**Films that contain selenium, with calculated electron affinity, ionisation energy and band gap**

Using the unnamed code and HSE06, the electron affinity, ionisation energy and band gap were calculated for 15 films that contain selenium. The results are tabulated below. All calculations start from structures relaxed with PBEsol.

| crystal | crystal structure | film | electron affinity (eV) | ionisation energy (eV) | band gap (eV) |
|---|---|---|---|---|---|
| MgZn4Se4S(11-20) | R3m | 4.0 Å | 2.997 | 6.522 | 3.5 |
| MgZnSe2(11-20) | R3m | 8.2 Å | 3.287 | 6.611 | 3.3 |
| NaAuSe(11-20) | P6_3/mmc | 8.8 Å | 2.849 | 5.819 | 3.0 |
| Ti2SeO3(001) | – | 9 Å, Se at the surface | 4.625 | 7.335 | 2.7 |
| Sr2SeO3(100) | – | 10 Å, Se at the surface | 3.074 | 5.729 | 2.7 |
| ZnHgSeS(11-20) | P3m1 | 6.1 Å | 3.820 | 6.334 | 2.5 |
| Cd4Se3S(010) | Cm | 10.6 Å | 3.977 | 6.401 | 2.4 |
| CdPbSeS(11-20) | R3m | 6.3 Å | 3.443 | 5.801 | 2.4 |
| Cd5TeSeS3(11-20) | R3m | 8.5 Å | 3.880 | 6.154 | 2.3 |
| Hg2TeSe(11-20) | P3m1 | 4.5 Å | 3.476 | 5.708 | 2.2 |
| Zn4HgTe2Se3(11-20) | R3m | 8.3 Å | 3.543 | 5.768 | 2.2 |
| Cu4SeO(110) | P-43m | 6.6 Å | 4.157 | 5.806 | 1.6 |
| Ga2HgSe2(010) | C2/m | 5.6 Å | 4.088 | 5.388 | 1.3 |
| Sn2Pb3Te4Se(100) | I4mm | 8.9 Å | 3.914 | 4.737 | 0.8 |
| Hg3SeS2(010) | Cm | 19.0 Å | 5.035 | 5.844 | 0.8 |

- In general, the electron affinity falls as the band gap rises, though not in every case.
- The trend does not hold for Ti2SeO3(001) and Hg2TeSe(11-20). Although the band gap of Ti2SeO3(001) is larger (2.7 eV compared with 2.2 eV), its electron affinity of 4.625 eV is larger than the 3.476 eV of Hg2TeSe(11-20).
- A second departure is seen for Cd4Se3S(010) relative to Zn4HgTe2Se3(11-20): the band gap of Cd4Se3S(010) is larger, 2.4 eV versus 2.2 eV, whereas its electron affinity is larger, 3.977 eV versus 3.543 eV.
- Averaged over the 4 crystals that contain zinc, the band gap is 2.9 eV. The remaining crystals average 2.0 eV.